Table of distance to the site's neighbours and change in volume per atom for point defects in crystals that contain silicon

Calculations with GFN1-xTB in tblite 0.8.0 give the distance to the site's neighbours and change in volume per atom of 11 point defects in crystals that contain silicon. The table collects the results.

\begin{tabular}{lrrrr}
\hline
crystal & crystal structure & defect & mean distance to neighbours (Å) & change in volume (\%) \\
\hline
SiGe3 & Cm & 11.1\% Ga & 2.565 & 1.7 \\
SiGe2 & C2/m & Sn-doped, cell of 24 atoms & 2.637 & 1.0 \\
Si3Ge5Sn2 & C2 & Ga-doped, cell of 30 atoms & 2.513 & 0.9 \\
Si2Ge7Sn & R3m & 16.7\% Ga & 2.537 & 0.7 \\
Si2Ge3Sn & I-4m2 & Sb-doped, cell of 30 atoms & 2.642 & 0.0 \\
Si4Ge3Sn & Cm & Sb-doped, cell of 32 atoms & 2.638 & -0.2 \\
Si & R-3m & 6.25\% P, −2\% biaxial strain in the (111) plane & 2.382 & -0.4 \\
SiGe & Pmna & 6.25\% P, −3\% biaxial strain in the (001) plane & 2.426 & -0.4 \\
Si7Sn & I-42m & Sb-doped, cell of 32 atoms & 2.667 & -0.4 \\
Si5Ge3Sn2 & R3m & 25\% Sb & 2.620 & -0.5 \\
Si4Sn & R-3m & P-doped, cell of 30 atoms & 2.427 & -1.0 \\
\hline
\end{tabular}

The distance to the site's neighbours reaches its maximum for Sb-doped Si7Sn and its minimum for Si with 6.25% P. The two values are 2.667 Å and 2.382 Å. No clear connection between the distance to the site's neighbours and the change in volume per atom can be seen here. The crystals Sn-doped SiGe2 and Sb-doped Si4Ge3Sn have almost equal distance to the site's neighbours (2.637 Å and 2.638 Å). Yet their change in volume per atom is clearly different (1.0 % and -0.2 %).